Below are the calculated maximum shift of a host atom and outward shift of the neighbours of 15 point defects in crystals that contain cobalt. The calculations used PBE as implemented in GPAW 26.7.0.

```
crystal     crystal structure                                                      defect  max. shift of a host atom (Å)  mean outward shift of neighbours (Å)
Co3IrSi3Ge                 R3                                Ir vacancy, cell of 31 atoms                            0.2                                 -0.10
TiGa5Co                P4/mmm          Co-on-Ga antisite (12-fold site), cell of 28 atoms                            0.2                                 -0.07
AlCoMo2                 F-43m        Mo vacancy (next to 4 Co and 4 Mo), cell of 31 atoms                            0.2                                 -0.05
Al2CoRu               Heusler                                Ru vacancy, cell of 31 atoms                            0.0                                 -0.05
TiCoSi2Ge2                R3m                         Co-on-Ti antisite, cell of 24 atoms                            0.1                                 -0.04
YGa5Co                 P4/mmm                 Ga vacancy (12-fold site), cell of 27 atoms                            0.1                                 -0.03
Co4Si3Ge                   R3                         Si-on-Ge antisite, cell of 32 atoms                            0.0                                 -0.03
Co3IrSi4                   R3  Si vacancy (next to 5 Co, 2 Ir and 6 Si), cell of 31 atoms                            0.2                                 -0.03
CoNiF4                   Cmmm         F vacancy (next to 1 Co and 2 Ni), cell of 23 atoms                            0.1                                 -0.02
CoSi                    P2_13                                Si vacancy, cell of 31 atoms                            0.1                                 -0.02
VCoSi            half-Heusler                          Co-on-V antisite, cell of 24 atoms                            0.0                                 -0.02
MnCoF4                   Cmm2                         Mn-on-Co antisite, cell of 24 atoms                            0.1                                  0.05
MnGaCo2               Heusler                         Ga-on-Co antisite, cell of 32 atoms                            0.1                                  0.06
ZnCo2S4                spinel                                Co vacancy, cell of 27 atoms                            0.1                                  0.07
FeCoF4                   Cmmm                                Co vacancy, cell of 23 atoms                            0.2                                  0.18
```

The largest outward shift of the neighbours in the table belongs to the Co vacancy in FeCoF4 (0.18 Å), the smallest to the Ir vacancy in Co3IrSi3Ge (-0.10 Å). The maximum shift of a host atom and the outward shift of the neighbours vary largely independently of one another across the table.